Table of Young's modulus, elastic constant C11 and longitudinal speed of sound for crystals that contain oxygen

Below are Young's modulus, elastic constant C11 and longitudinal speed of sound of 6 crystals that contain oxygen. All values were calculated in Quantum ESPRESSO with vdW-DF3-opt2.

| crystal | structure | Young's modulus (GPa) | C11 (GPa) | longitudinal speed of sound (km/s) |
|---|---|---|---|---|
| Ca2AuBrO2 | R-3m | 59.84 | 99.43 | 4.1 |
| La3MgO | Pm-3m | 84.97 | 106.53 | 4.3 |
| CuO | rock salt | 103.95 | 231.04 | 5.9 |
| Y3MgO | Pm-3m | 121.36 | 132.45 | 5.5 |
| ZnO | rock salt | 180.62 | 246.58 | 6.3 |
| ScAlO3 | R3c | 258.35 | 377.19 | 8.9 |

The sequence by elastic constant C11 and the sequence by longitudinal speed of sound are identical. ScAlO3 has the highest longitudinal speed of sound (8.9 km/s), Ca2AuBrO2 the lowest longitudinal speed of sound (4.1 km/s).